Distance to the site's neighbours, density of states near the Fermi level and change in volume per atom of point defects in crystals that contain hafnium

In this exercise we look at 8 point defects in crystals that contain hafnium. Their distance to the site's neighbours, density of states near the Fermi level and change in volume per atom were calculated with r2SCAN, using VASP, and are listed in the table.

```
crystal,crystal structure,defect,mean distance to neighbours (Å),DOS within 0.4 eV of the Fermi level (states/eV per atom),change in volume (%)
HfN,rock salt,12.5% Cd,2.34,0.27,2.11
HfTi3C2N2,Pmmm,12.5% O,2.29,0.27,0.28
HfNbCN,R3m,"O-doped, cell of 28 atoms",2.36,0.31,0.40
HfTiN2,Pmmn,"Sn-doped, cell of 32 atoms",2.19,0.34,1.77
ZrHf2TiN4,P2/m,6.25% O,2.35,0.35,0.29
Hf2S,P6_3/mmc,"I-doped, cell of 24 atoms",2.81,0.49,2.59
Hf3Ge2,P4/mbm,8.33% Zr,2.80,0.58,0.38
HfIr3,Cu3Au type,"Y-doped, cell of 32 atoms",2.84,0.69,0.87
```

At the top of the range of distance to the site's neighbours is Y-doped HfIr3 with 2.84 Å. At the bottom is Sn-doped HfTiN2 with 2.19 Å. On the whole, the density of states near the Fermi level is higher where the distance to the site's neighbours is larger. Compare HfN with 12.5% Cd with Sn-doped HfTiN2. The distance to the site's neighbours of HfN with 12.5% Cd is larger (2.34 Å against 2.19 Å), while its density of states near the Fermi level is lower (0.27 states/eV per atom against 0.34 states/eV per atom). A mean distance to the site's neighbours of 2.31 Å is found for the 5 crystals that contain nitrogen, and one of 2.82 Å for the others.